### Results for Debye temperature, elastic constant C44, Poisson's ratio and elastic constant C33 of crystals of space group R-3c that contain oxygen

This table contains 6 crystals of space group R-3c that contain oxygen. Their Debye temperature, elastic constant C44, Poisson's ratio and elastic constant C33 were computed in MACE with MACE-MPA-0.

| crystal | elastic Debye temperature (K) | C44 (GPa) | Poisson's ratio | C33 (GPa) |
|---|---|---|---|---|
| GaBO3 | 726 | 73.67 | 0.273 | 273.0 |
| V2O3 | 553 | 66.57 | 0.353 | 247.9 |
| MgOsO3 | 374 | 62.28 | 0.374 | 146.5 |
| CdGeO3 | 499 | 61.47 | 0.306 | 288.6 |
| CuBiO3 | 292 | 43.49 | 0.313 | 78.0 |
| Cs6I4O | 102 | 4.34 | 0.272 | 21.9 |

A tendency is seen for the Debye temperature to rise with the elastic constant C33: a higher elastic constant C33 mostly goes with a higher Debye temperature. Against the trend, a higher elastic constant C33 is found for CdGeO3 than for GaBO3 (288.6 GPa and 273.0 GPa), whereas the Debye temperature of CdGeO3 is lower: 499 K, compared with 726 K.